# Data set of work function and maximum atomic spin moment for films with (100) faces

The table below contains 12 films with (100) faces. For each of them it gives the work function and maximum atomic spin moment, which were calculated with PBE using VASP 6.6.1. Structural relaxation was done beforehand with PBEsol, and the values here were calculated on those structures.

| crystal | crystal structure | film | work function (eV) | max. spin moment of an atom (μB) |
|---|---|---|---|---|
| MnGaNi2(100) | I4/mmm | 7.5 Å | 4.447 | 3.81 |
| MnAs(100) | Pnma | 8.1 Å | 4.803 | 3.19 |
| FeCo2Ni2(100) | – | 11 Å, Co at the surface | 4.619 | 2.66 |
| Mn3BP2(100) | – | 8 Å, B at the surface | 4.853 | 2.10 |
| Co2NiCu(100) | I4/mmm | 3.4 Å | 4.676 | 1.82 |
| Co3Ag(100) | Pmmn | 8.2 Å | 4.830 | 1.81 |
| CoCu2(100) | C2/m | 12.2 Å | 4.908 | 1.57 |
| VO2(100) | – | 11 Å, O at the surface | 5.736 | 1.28 |
| VPt3(100) | I4/mmm | 7.7 Å | 5.092 | 1.12 |
| CoRuSiGe(100) | – | 14 Å, Ge at the surface | 4.315 | 0.66 |
| TlFeNiS2(100) | I-4m2 | 5.5 Å | 4.299 | 0.48 |
| Ni2Ag2Au(100) | – | 8 Å, Au at the surface | 4.928 | 0.39 |

In this table, the work function and the maximum atomic spin moment show no clear relation to each other.